**A table of crystals that contain silicon with their minimum direct gap, effective electron mass and density**

Calculations with PBE in the unnamed code supply the minimum direct gap, effective electron mass and density of 12 crystals that contain silicon, and these values make up the table below.

```json
[
  {"crystal": "In4SiGe3O14", "structure": "R-3m", "minimum direct gap (eV)": 1.17, "electron mass (mₑ)": 0.192, "density (g/cm³)": 6.6},
  {"crystal": "Si3PbO8", "structure": "Cmmm", "minimum direct gap (eV)": 1.53, "electron mass (mₑ)": 0.288, "density (g/cm³)": 6.1},
  {"crystal": "SiGe2SnO8", "structure": "Pmmm", "minimum direct gap (eV)": 1.27, "electron mass (mₑ)": 0.227, "density (g/cm³)": 5.8},
  {"crystal": "MgAu2SiS4", "structure": "Pmn2_1", "minimum direct gap (eV)": 1.86, "electron mass (mₑ)": 0.540, "density (g/cm³)": 5.1},
  {"crystal": "Si3SnO8", "structure": "Pmm2", "minimum direct gap (eV)": 3.09, "electron mass (mₑ)": 0.333, "density (g/cm³)": 5.0},
  {"crystal": "Y2SiGeO7", "structure": "Cm", "minimum direct gap (eV)": 4.41, "electron mass (mₑ)": 0.486, "density (g/cm³)": 4.2},
  {"crystal": "K2HgSiSe4", "structure": "I-4", "minimum direct gap (eV)": 1.50, "electron mass (mₑ)": 0.308, "density (g/cm³)": 4.1},
  {"crystal": "MgSi2GeO7", "structure": "C2", "minimum direct gap (eV)": 3.86, "electron mass (mₑ)": 0.433, "density (g/cm³)": 3.8},
  {"crystal": "ZrSi6C7", "structure": "R3m", "minimum direct gap (eV)": 1.01, "electron mass (mₑ)": 0.840, "density (g/cm³)": 3.6},
  {"crystal": "SiC", "structure": "R-3m", "minimum direct gap (eV)": 1.83, "electron mass (mₑ)": 0.288, "density (g/cm³)": 3.0},
  {"crystal": "SiGeO4", "structure": "C222_1", "minimum direct gap (eV)": 4.22, "electron mass (mₑ)": 0.543, "density (g/cm³)": 3.0},
  {"crystal": "TiSiO4", "structure": "F-43m", "minimum direct gap (eV)": 4.25, "electron mass (mₑ)": 3.821, "density (g/cm³)": 1.9}
]
```

A general tendency may be observed here: the larger the effective electron mass, the lower, as a rule, the density. The tendency does not hold in every case. Compare MgAu2SiS4 and SiC: the former has the larger effective electron mass (0.540 mₑ against 0.288 mₑ), but its density is higher (5.1 g/cm³ against 3.0 g/cm³). A comparison of MgAu2SiS4 and SiGeO4 is instructive. Their effective electron masses nearly coincide, at 0.540 mₑ and 0.543 mₑ, while their densities are 5.1 g/cm³ and 3.0 g/cm³. The effective electron mass is largest for TiSiO4, which reaches 3.821 mₑ, and smallest for In4SiGe3O14, which has 0.192 mₑ.